**Results for point defects in crystals that contain oxygen (gap between filled and empty levels, distance to the site's neighbours and change in volume per atom)**

I calculated the gap between filled and empty levels, distance to the site's neighbours and change in volume per atom of 12 point defects in crystals that contain oxygen with HSEsol, using the unnamed plane-wave code, and the values are collected in the table below.

```
crystal     crystal structure                      defect  gap between filled and empty levels (eV)  mean distance to neighbours (Å)  change in volume (%)
SiO2                     Ibam   H-doped, cell of 54 atoms                                       2.7                            1.796                   3.8
WO3                    P4/nmm   V-doped, cell of 32 atoms                                       0.0                            1.813                  -0.8
Ta2O5                    Cmmm                       10% H                                       0.1                            1.897                  -0.3
BiFeO3                    R3c  Cu-doped, cell of 40 atoms                                       2.1                            1.986                  -1.0
KNbO3                    Amm2   N-doped, cell of 40 atoms                                       1.7                            2.034                   0.7
Y2Si2O7                  C2/m                      10% Sc                                       6.6                            2.124                  -1.4
KZn2BBr2O3                R32  Cd-doped, cell of 63 atoms                                       5.1                            2.146                   1.0
ZrO2                   P2_1/c  Bi-doped, cell of 48 atoms                                       1.0                            2.238                   1.2
YVO4                   I4_1/a  Se-doped, cell of 24 atoms                                       2.4                            2.270                   6.4
Ca2Nb2O7                Fd-3m  Na-doped, cell of 44 atoms                                       1.0                            2.332                   0.1
Y2O3                     Ia-3  Pb-doped, cell of 40 atoms                                       0.9                            2.338                   0.7
LiNbO3                    R3c                      25% Cu                                       2.7                            2.355                   1.6
```

There is no pattern I can make out linking gap between filled and empty levels to change in volume per atom for these crystals. The spread in gap between filled and empty levels is set by Y2Si2O7 with 10% Sc, at 6.6 eV, and V-doped WO3, at 0.0 eV.